Computed formation energy and net spin moment per atom of crystals that contain chromium

This table covers 14 crystals that contain chromium. The formation energy and net spin moment per atom shown for each were calculated with PBE, with the unnamed plane-wave code as the code. Whether all of these crystals can be made is not something these calculations show, and a few exist only on paper.

| crystal | formation energy (eV/atom) | net moment per atom (μB) |
|---|---|---|
| Cr2NiO3 (P-3m1) | -1.009 | 0.000 |
| CrAlCoSb (P2_1) | 0.049 | 0.746 |
| Cr2F5 (C2/c) | -2.463 | 1.000 |
| ZrNbCrN3 (P3m1) | -1.008 | 0.000 |
| Nb3Cr2N5 (C2/m) | -0.741 | 0.514 |
| NbCr2RuN2 (P4mm) | -0.210 | 0.090 |
| Cr2GeO4 (spinel) | -1.599 | 0.857 |
| CrSn2 (P6_422) | 0.372 | 1.054 |
| Cr2NiTe4 (C2/m) | -0.158 | 0.758 |
| ZnCrAlS4 (Imma) | -0.908 | 0.429 |
| LaCrO3 (Pnma) | -2.756 | 0.600 |
| MnCr2AuO4 (C2/m) | -1.364 | 1.250 |
| Li2CrO3 (Cc) | -2.020 | 0.333 |
| ZrTiCrN3 (I4mm) | -1.238 | 0.377 |

For this set of crystals, knowing the net spin moment per atom tells us little about the formation energy.